Films with (11-20) faces: calculated electron affinity, mean nearest-neighbour distance, minimum direct gap and surface energy

We consider 12 films with (11-20) faces. Their electron affinity, mean nearest-neighbour distance, minimum direct gap and surface energy were calculated at the PBE level with VASP and are listed in the table.

```
crystal	crystal structure	film	electron affinity (eV)	mean nearest-neighbour distance (Å)	minimum direct gap (eV)	surface energy (J/m²)
LiO(11-20)	P6_3/mmc	4.7 Å	2.48	1.730	1.9	0.858
TiSiC2(11-20)	P6_3mc	8.0 Å	3.40	1.888	0.9	1.770
BP(11-20)	wurtzite	4.8 Å	5.54	1.903	0.7	1.703
LaAlO3(11-20)	R-3c	5.4 Å	2.12	1.957	3.6	1.046
MgSnN2(11-20)	P3m1	8.6 Å	4.84	2.034	0.2	1.271
CsSbF6(11-20)	R-3	8.2 Å	4.38	2.069	5.1	0.068
Al3GaSb2P2(11-20)	R3m	4.2 Å	3.71	2.437	1.8	0.418
Al4Bi2SbP(11-20)	P3m1	4.3 Å	3.59	2.561	1.6	0.319
CdHgAsI(11-20)	R3m	4.6 Å	3.56	2.602	2.2	0.083
GaAlSb2(11-20)	P3m1	6.6 Å	4.50	2.676	0.9	0.458
Pb2SeS(11-20)	R-3m	8.6 Å	3.42	2.792	1.4	0.243
Pb2TeSe(11-20)	R-3m	9.0 Å	3.74	2.939	1.1	0.230
```

The largest mean nearest-neighbour distance in the table belongs to Pb2TeSe(11-20) (2.939 Å), and the smallest to LiO(11-20) (1.730 Å). The mean nearest-neighbour distance and the surface energy broadly move in opposite directions: a larger mean nearest-neighbour distance usually goes with a lower surface energy. GaAlSb2(11-20) runs against this trend. Its mean nearest-neighbour distance is larger than that of CsSbF6(11-20) (2.676 Å against 2.069 Å), yet its surface energy is higher (0.458 J/m² against 0.068 J/m²). BP(11-20) and LiO(11-20) also depart from the trend. Although BP(11-20) has the larger mean nearest-neighbour distance of the two, 1.903 Å compared with 1.730 Å, its surface energy is higher, 1.703 J/m² against 0.858 J/m². MgSnN2(11-20) and CsSbF6(11-20) have nearly the same mean nearest-neighbour distance, 2.034 Å and 2.069 Å, but clearly different surface energies, 1.271 J/m² and 0.068 J/m².